**Point defects in crystals that contain tin: maximum gap near the Fermi level and maximum atomic spin moment**

Using SIESTA 5.4.2, the maximum gap near the Fermi level and maximum atomic spin moment were calculated at the PW91 level for 7 point defects in crystals that contain tin, and the values are summarised in the following table. Prior to these calculations, all structures were relaxed with PBE.

| crystal | crystal structure | defect | max. gap near the Fermi level (eV) | max. spin moment of an atom (μB) |
|---|---|---|---|---|
| SnS2 | Fd-3m | Al-doped, cell of 24 atoms | 0.956 | 0.099 |
| Si3GeSn2N8 | C2 | Al-doped, cell of 28 atoms | 1.518 | 0.216 |
| SiSnC2 | P3m1 | 11.1% Bi | 0.740 | 0.351 |
| HfZn2SnO6 | R3 | 12.5% Ag | 1.759 | 0.351 |
| CsTlSnF6 | P3m1 | F vacancy (1-fold site), cell of 26 atoms | 2.286 | 0.466 |
| ZnSnO3 | R-3 | 25% Cu | 0.447 | 0.599 |
| SnSiO4 | C222_1 | Si vacancy, cell of 23 atoms | 1.096 | 1.048 |

No clear relationship between the maximum gap near the Fermi level and the maximum atomic spin moment is apparent in this table. Crystals that contain oxygen, of which there are 3, show a mean maximum atomic spin moment of 0.666 μB, against 0.283 μB for the rest of the table. Of the crystals considered, the Si vacancy in SnSiO4 has the largest maximum atomic spin moment, at 1.048 μB, whereas Al-doped SnS2, at 0.099 μB, has the smallest.